**Computed maximum gap near the Fermi level, distance to the site's neighbours, substitution energy and change in volume per atom across point defects in crystals that contain germanium**

For 14 point defects in crystals that contain germanium, the maximum gap near the Fermi level, distance to the site's neighbours, substitution energy and change in volume per atom were calculated with HSE06, using the unnamed code, and the results are collected in the table.

```json
[
  {"crystal": "Sc2Ge2O7", "crystal structure": "C2/m", "defect": "B-doped, cell of 33 atoms", "max. gap near the Fermi level (eV)": 3.34, "mean distance to neighbours (Å)": 1.496, "substitution energy (eV)": 1.1, "change in volume (%)": -3.06},
  {"crystal": "Ge3N4", "crystal structure": "P6_3/m", "defect": "Fe-doped, cell of 42 atoms", "max. gap near the Fermi level (eV)": 1.67, "mean distance to neighbours (Å)": 1.858, "substitution energy (eV)": 2.2, "change in volume (%)": 0.30},
  {"crystal": "GeO2", "crystal structure": "P4_2/mnm", "defect": "Na-doped, cell of 48 atoms", "max. gap near the Fermi level (eV)": 2.15, "mean distance to neighbours (Å)": 2.100, "substitution energy (eV)": 9.1, "change in volume (%)": 2.84},
  {"crystal": "ZnCu2GeS4", "crystal structure": "I-42m", "defect": "Si-doped, cell of 40 atoms", "max. gap near the Fermi level (eV)": 1.83, "mean distance to neighbours (Å)": 2.150, "substitution energy (eV)": -0.9, "change in volume (%)": -0.63},
  {"crystal": "Cu2GeSe2S", "crystal structure": "Cmc2_1", "defect": "P-doped, cell of 36 atoms", "max. gap near the Fermi level (eV)": 0.98, "mean distance to neighbours (Å)": 2.281, "substitution energy (eV)": 0.9, "change in volume (%)": -0.21},
  {"crystal": "ZnGeO3", "crystal structure": "Pnma", "defect": "P-doped, cell of 40 atoms", "max. gap near the Fermi level (eV)": 1.69, "mean distance to neighbours (Å)": 2.282, "substitution energy (eV)": 6.7, "change in volume (%)": 4.54},
  {"crystal": "GeSe2", "crystal structure": "I-42d", "defect": "Si-doped, cell of 48 atoms", "max. gap near the Fermi level (eV)": 2.66, "mean distance to neighbours (Å)": 2.283, "substitution energy (eV)": -0.6, "change in volume (%)": -0.43},
  {"crystal": "Ge", "crystal structure": "P6_3/mmc", "defect": "Fe-doped, cell of 48 atoms", "max. gap near the Fermi level (eV)": 0.82, "mean distance to neighbours (Å)": 2.320, "substitution energy (eV)": 3.2, "change in volume (%)": -0.79},
  {"crystal": "MgGeN2", "crystal structure": "Pna2_1", "defect": "As-doped, cell of 32 atoms", "max. gap near the Fermi level (eV)": 3.11, "mean distance to neighbours (Å)": 2.363, "substitution energy (eV)": 2.7, "change in volume (%)": 5.11},
  {"crystal": "Cu2GeTeS2", "crystal structure": "Imm2", "defect": "As-doped, cell of 30 atoms", "max. gap near the Fermi level (eV)": 0.78, "mean distance to neighbours (Å)": 2.377, "substitution energy (eV)": 1.7, "change in volume (%)": 0.70},
  {"crystal": "BeCdGe2P4", "crystal structure": "I-4", "defect": "Hg-doped, cell of 40 atoms", "max. gap near the Fermi level (eV)": 1.69, "mean distance to neighbours (Å)": 2.496, "substitution energy (eV)": 0.5, "change in volume (%)": -0.10},
  {"crystal": "CdGeAs2", "crystal structure": "I-42d", "defect": "Zn-doped, cell of 40 atoms", "max. gap near the Fermi level (eV)": 0.48, "mean distance to neighbours (Å)": 2.516, "substitution energy (eV)": -0.2, "change in volume (%)": -1.02},
  {"crystal": "CdCu2GeS4", "crystal structure": "Pmn2_1", "defect": "Br-doped, cell of 32 atoms", "max. gap near the Fermi level (eV)": 0.69, "mean distance to neighbours (Å)": 2.658, "substitution energy (eV)": 1.2, "change in volume (%)": 2.40},
  {"crystal": "ZnAg2GeSe4", "crystal structure": "I-4", "defect": "Cl-doped, cell of 32 atoms", "max. gap near the Fermi level (eV)": 0.64, "mean distance to neighbours (Å)": 2.721, "substitution energy (eV)": 0.3, "change in volume (%)": 1.08}
]
```

In most pairs of crystals, the one with the larger distance to the site's neighbours has the smaller maximum gap near the Fermi level. Compare As-doped MgGeN2 with Fe-doped Ge3N4: although As-doped MgGeN2 has the larger distance to the site's neighbours, 2.363 Å as opposed to 1.858 Å, its maximum gap near the Fermi level (3.11 eV) is larger than that of Fe-doped Ge3N4 (1.67 eV). As-doped MgGeN2 and As-doped Cu2GeTeS2 have nearly the same distance to the site's neighbours, 2.363 Å and 2.377 Å, but clearly different maximum gap near the Fermi level: 3.11 eV against 0.78 eV.